The table lists the calculated mean nearest-neighbour distance, minimum direct gap and density of 17 crystals of two elements, obtained with r2SCAN+rVV10+SOC in the unnamed plane-wave code. The mean atomic mass is not computed but derived from the chemical formula.

```
crystal           mean nearest-neighbour distance (Å)  mean atomic mass (u)  minimum direct gap (eV)  density (g/cm³)
SrCl2 (fluorite)                               3.0098                    53                     5.88            3.135
CCl4 (C2/c)                                    1.7728                    31                     4.62            2.112
Ta2O5 (C2/c)                                   1.8896                    63                     3.88            8.885
CBr4 (C2/c)                                    1.9461                    66                     2.94            3.807
MoS2 (P6_3/mmc)                                2.4035                    53                     1.71            4.902
WS2 (P6_3/mmc)                                 2.4063                    83                     1.70            7.580
WO2 (P6_3/mmc)                                 2.0330                    72                     1.56           10.551
MoSe2 (R3m)                                    2.5279                    85                     1.46            6.807
MoSe2 (P6_3/mmc)                               2.5278                    85                     1.44            6.806
WSe2 (P6_3/mmc)                                2.5306                   114                     1.39            9.158
InS (P6_3/mmc)                                 2.5206                    73                     1.25            4.618
MoTe2 (R3m)                                    2.7214                   117                     1.01            7.528
MoTe2 (P6_3/mmc)                               2.7213                   117                     1.01            7.569
GeC (Iba2)                                     1.7610                    42                     0.89            6.131
InSe (P6_3/mmc)                                2.6429                    97                     0.84            5.444
WTe2 (P6_3/mmc)                                2.7232                   146                     0.83            9.465
InTe (P6_3/mmc)                                2.8121                   121                     0.72            5.601
```

Of all entries, SrCl2 has the largest minimum direct gap and InTe the smallest minimum direct gap, with 5.88 eV and 0.72 eV. The crystals with a larger minimum direct gap mostly have a lower mean atomic mass. Compared with GeC, WS2 has the larger minimum direct gap (1.70 eV against 0.89 eV), yet its mean atomic mass is higher, at 83 u against 42 u.